## Results for point defects in crystals that contain germanium: outward shift of the neighbours, density of states near the Fermi level and maximum shift of a host atom

The table lists the outward shift of the neighbours, density of states near the Fermi level and maximum shift of a host atom of 10 point defects in crystals that contain germanium, as calculated at the r2SCAN level with VASP.

```
crystal    crystal structure                                                       defect  mean outward shift of neighbours (Å)  DOS within 0.4 eV of the Fermi level (states/eV per atom)  max. shift of a host atom (Å)
W3MoSi7Ge               Pmm2            Ge-on-Si antisite (site 1 of 5), cell of 24 atoms                                  0.02                                                        0.1                            0.0
Si2Ge3Sn                P3m1  Si-on-Ge antisite (next to 3 Si and 1 Sn), cell of 24 atoms                                 -0.03                                                        0.1                            0.0
LiPd2Ge              Heusler                          Ge-on-Pd antisite, cell of 32 atoms                                  0.01                                                        0.3                            0.1
Si3Ge                   R-3m                          Si-on-Ge antisite, cell of 32 atoms                                 -0.08                                                        0.4                            0.1
YTiGe                 P4/nmm                                 Ti vacancy, cell of 23 atoms                                 -0.03                                                        1.0                            0.1
TaGe2                 P6_222                                 Ta vacancy, cell of 26 atoms                                 -0.06                                                        0.3                            0.1
SiGe4Sn                 P3m1  Sn-on-Ge antisite (next to 3 Ge and 1 Sn), cell of 24 atoms                                  0.11                                                        0.1                            0.1
Zr4Co7Ge6              Im-3m                                 Zr vacancy, cell of 33 atoms                                 -0.07                                                        0.5                            0.2
Ge7C                    P3m1                                  C vacancy, cell of 31 atoms                                 -0.18                                                        0.1                            1.3
SiGe2C                  P3m1                                  C vacancy, cell of 35 atoms                                 -0.25                                                        0.1                            1.5
```

Of all entries, the Sn-on-Ge antisite in SiGe4Sn has the largest outward shift of the neighbours and the C vacancy in SiGe2C the smallest, with 0.11 Å and -0.25 Å respectively. A larger maximum shift of a host atom is, in most cases, accompanied by a smaller outward shift of the neighbours. Not every pair fits. For the Sn-on-Ge antisite in SiGe4Sn the maximum shift of a host atom is 0.1 Å and the outward shift of the neighbours is 0.11 Å. For the Si-on-Ge antisite in Si2Ge3Sn they are 0.0 Å and -0.03 Å. The outward shift of the neighbours of the Sn-on-Ge antisite in SiGe4Sn is larger, although its maximum shift of a host atom is larger.